Manganese vacancies compared by outward shift of the neighbours and maximum shift of a host atom

GPAW 26.7.0 calculations with PBE gave the outward shift of the neighbours and maximum shift of a host atom of the 11 manganese vacancies in the table.

| crystal | crystal structure | defect | mean outward shift of neighbours (Å) | max. shift of a host atom (Å) |
|---|---|---|---|---|
| MnZnF4 | Cmmm | Mn vacancy, cell of 23 atoms | 0.154 | 0.28 |
| MnCoF4 | Cmm2 | Mn vacancy, cell of 23 atoms | 0.184 | 0.36 |
| MnPS3 | – | Mn vacancy, sheet, cell of 29 atoms | 0.110 | 0.18 |
| LiMn2InTe4 | I-42m | Mn vacancy, cell of 31 atoms | -0.064 | 0.13 |
| Mn2CoCuSb2 | R3m | Mn vacancy (4-fold site), cell of 23 atoms | 0.000 | 0.11 |
| MnSe | R-3m | Mn vacancy, cell of 27 atoms | 0.099 | 0.11 |
| Mn2AsPS6 | – | Mn vacancy, sheet, cell of 29 atoms | 0.247 | 0.34 |
| MnGa4 | Im-3m | Mn vacancy, cell of 29 atoms | -0.099 | 0.11 |
| MnS | R-3m | Mn vacancy, cell of 27 atoms | 0.137 | 0.15 |
| MnCO3 | R-3c | Mn vacancy, cell of 39 atoms | 0.246 | 0.34 |
| Mn2Al2GaGe | P4mm | Mn vacancy, cell of 23 atoms | -0.029 | 0.14 |

In this table, a larger outward shift of the neighbours usually comes with a larger maximum shift of a host atom. The tendency fails for the Mn vacancy in Mn2CoCuSb2 compared with the Mn vacancy in LiMn2InTe4. Its outward shift of the neighbours is larger (0.000 Å against -0.064 Å), but its maximum shift of a host atom is smaller (0.11 Å against 0.13 Å). Of all entries, the Mn vacancy in Mn2AsPS6 reaches the largest outward shift of the neighbours, 0.247 Å, while the Mn vacancy in MnGa4 has the smallest outward shift of the neighbours, -0.099 Å.